# Values of density and mean nearest-neighbour distance in a set of crystals of space group P-3m1

We calculated the density and mean nearest-neighbour distance of 7 crystals of space group P-3m1 with PET-OMat-S, using UPET 0.3.1, and list them in the following table. The listed mean atomic mass derives from composition alone, not from the calculations.

| crystal | density (g/cm³) | mean nearest-neighbour distance (Å) | mean atomic mass (u) |
|---|---|---|---|
| PdIr | 16.70 | 2.7316 | 149 |
| SrZn2As2 | 5.31 | 2.6890 | 74 |
| ErAl2Ge2 | 5.86 | 2.6417 | 73 |
| Li2CeAs2 | 4.65 | 2.7182 | 61 |
| Al3NiCu2 | 5.80 | 2.5192 | 44 |
| Mg2CdO3 | 5.27 | 2.1835 | 35 |
| K3Cr2AgO8 | 3.24 | 1.9437 | 33 |

In most cases, the higher the density, the higher the mean atomic mass. ErAl2Ge2 runs against this trend: its density is higher than that of SrZn2As2 (5.86 g/cm³ against 5.31 g/cm³), yet its mean atomic mass is lower (73 u against 74 u). Although the atoms of SrZn2As2 are heavier, its density is below that of ErAl2Ge2. Its volume per atom of 23.0 Å³, compared with 20.8 Å³ for ErAl2Ge2, accounts for this.